Table of minimum optical phonon frequency and Young's modulus for crystals that contain molybdenum

PET-OMAD-S calculations in UPET supply the minimum optical phonon frequency and Young's modulus for the 14 crystals that contain molybdenum of this table.

| crystal | structure | min. optical phonon at Γ (cm⁻¹) | Young's modulus (GPa) |
|---|---|---|---|
| YMo4N5 | P4/mmm | 26.7 | 72 |
| ZrMoSiGe | P4/mmm | 42.0 | 99 |
| Ti3Mo3Si5 | Cm | 66.7 | 175 |
| ZrHf2MoSi8 | C222 | 122.4 | 247 |
| CuPtMo6 | Pm-3 | 103.5 | 273 |
| HfMoN | Pmn2_1 | 112.2 | 290 |
| HfMo2Si6 | C222 | 132.2 | 292 |
| W4MoN5 | P-6m2 | 50.4 | 315 |
| Zr2MoC2N | P3m1 | 127.5 | 371 |
| WMoSi4 | Cmme | 131.1 | 389 |
| ZrMoN2 | P3m1 | 82.5 | 391 |
| W3MoSi8 | Cmmm | 122.6 | 395 |
| MoB | I4_1/amd | 152.3 | 436 |
| TaMoN2 | P-3m1 | 156.3 | 518 |

Of the crystals listed, TaMoN2 has the highest Young's modulus, at 518 GPa, and YMo4N5 the lowest, at 72 GPa. A higher minimum optical phonon frequency mostly goes with a higher Young's modulus. ZrHf2MoSi8 runs against this: its minimum optical phonon frequency is higher than that of W4MoN5 (122.4 cm⁻¹ against 50.4 cm⁻¹), yet its Young's modulus is lower (247 GPa against 315 GPa).